# Point defects in crystals that contain lithium: change in volume per atom and distance to the site's neighbours

Calculated with WC in GPAW 26.7.0, the change in volume per atom and distance to the site's neighbours of 6 point defects in crystals that contain lithium are listed here.

```json
[
  {"crystal": "Li2CuSn", "crystal structure": "F-43m", "defect": "25% Ni", "change in volume (%)": -1.41, "mean distance to neighbours (Å)": 2.6558},
  {"crystal": "KLiSnN2", "crystal structure": "P-4m2", "defect": "25% In", "change in volume (%)": 1.36, "mean distance to neighbours (Å)": 2.1616},
  {"crystal": "CaLi2SiO4", "crystal structure": "I-42m", "defect": "Ge-doped, cell of 32 atoms", "change in volume (%)": 1.56, "mean distance to neighbours (Å)": 1.7757},
  {"crystal": "LiH2BrO", "crystal structure": "Cmcm", "defect": "25% Te", "change in volume (%)": 4.20, "mean distance to neighbours (Å)": 2.4439},
  {"crystal": "LiH", "crystal structure": "rock salt", "defect": "Pb-doped, cell of 54 atoms", "change in volume (%)": 6.65, "mean distance to neighbours (Å)": 2.3096},
  {"crystal": "LiNbO2", "crystal structure": "P6_3/mmc", "defect": "25% Se", "change in volume (%)": 19.53, "mean distance to neighbours (Å)": 2.6098}
]
```

- Of all entries, LiNbO2 with 25% Se has the largest change in volume per atom (19.53 %) and Li2CuSn with 25% Ni the smallest (-1.41 %).
- No clear link between change in volume per atom and distance to the site's neighbours appears here.
- The change in volume per atom averages 8.43 % among the 3 crystals that contain oxygen and 2.20 % among the rest.